**Computed density of states near the Fermi level and work function of films with (100) faces that contain tin**

This table covers 10 films with (100) faces that contain tin. Its columns show the density of states near the Fermi level and work function. Each value is the result of a calculation with LDA, done in SIESTA. The crystal structures were relaxed beforehand with a different method, PBEsol.

| crystal | crystal structure | film | DOS within 0.2 eV of the Fermi level (states/eV per atom) | work function (eV) |
|---|---|---|---|---|
| GeSn2C(100) | Pmn2_1 | 5.8 Å | 0.655 | 4.5 |
| Cu3Sn(100) | Pmmn | 6.4 Å | 0.352 | 4.8 |
| Ni3Sn(100) | Pmmn | 4.2 Å | 1.436 | 4.8 |
| AuSn2(100) | Pbca | 3.5 Å | 0.479 | 4.5 |
| Si4Ge2SnC3(100) | I-4m2 | 6.9 Å | 0.227 | 4.7 |
| GaSn2Pb2(100) | P2/c | 12.2 Å | 0.416 | 3.9 |
| SrSnP(100) | P4/nmm | 6.5 Å | 0.243 | 3.2 |
| Ag2SnTe3(100) | Imm2 | 6.8 Å | 0.372 | 5.0 |
| ScVSn2(100) | Pmn2_1 | 4.2 Å | 1.015 | 4.3 |
| CuAgSn(100) | I4/mmm | 8.2 Å | 0.356 | 4.5 |

Does the density of states near the Fermi level follow the work function here? Not in any clear way. The density of states near the Fermi level ranges from 0.227 states/eV per atom for Si4Ge2SnC3(100) up to 1.436 states/eV per atom for Ni3Sn(100).